The table lists density and volume per atom for 7 crystals of space group Cmce, calculated with PBE in the unnamed code. Mean atomic masses are fixed by the formulas and need no calculation.

```
crystal  density (g/cm³)  mean atomic mass (u)  volume per atom (Å³)
Na                  1.01                  23.0                 37.78
O                   2.11                  16.0                 12.58
C                   3.31                  12.0                  6.02
Ti                  4.52                  47.9                 17.57
Ni                  8.51                  58.7                 11.45
Cu                  8.79                  63.5                 12.01
Ta                 15.75                 180.9                 19.08
```

As mean atomic mass rises, density mostly rises too. Compare Na with C. With 23.0 u, Na has the higher mean atomic mass (against 12.0 u), yet its density of 1.01 g/cm³ is lower than the 3.31 g/cm³ of C. The volume per atom explains it. Each atom of Na occupies 37.78 Å³, against 6.02 Å³ in C, enough to make Na the less dense of the two although its atoms are heavier. The density is highest for Ta, at 15.75 g/cm³, and lowest for Na, at 1.01 g/cm³.